Using the unnamed code, r2SCAN calculations were carried out for 7 crystals that contain oxygen. The table holds their calculated mean nearest-neighbour distance, formation energy, density and net spin moment per atom.

| crystal | mean nearest-neighbour distance (Å) | formation energy (eV/atom) | density (g/cm³) | net moment per atom (μB) |
|---|---|---|---|---|
| GdLu4Y3O12 (Pm) | 2.20 | -3.7904 | 8.1 | 0.350 |
| CrBiO3 (R32) | 2.08 | -1.6444 | 8.0 | 0.600 |
| GdGaO3 (C2/m) | 2.02 | -2.7448 | 7.2 | 1.400 |
| Lu2NiO4 (I4/mmm) | 2.00 | -2.8001 | 9.8 | 0.000 |
| CdNiO2 (P3m1) | 1.99 | -0.9048 | 6.2 | 0.509 |
| NbMnO4 (P2/c) | 1.92 | -2.5529 | 5.4 | 0.667 |
| K4MoCO6 (C2) | 1.92 | -1.7742 | 3.0 | 0.167 |

- A larger mean nearest-neighbour distance tended to go with a higher density.
- Against this, CrBiO3 had a larger mean nearest-neighbour distance than Lu2NiO4 (2.08 Å and 2.00 Å), while its density was lower (8.0 g/cm³ and 9.8 g/cm³).
- The mean nearest-neighbour distance hardly differed between Lu2NiO4 (2.00 Å) and CdNiO2 (1.99 Å), while the density did: 9.8 g/cm³ against 6.2 g/cm³.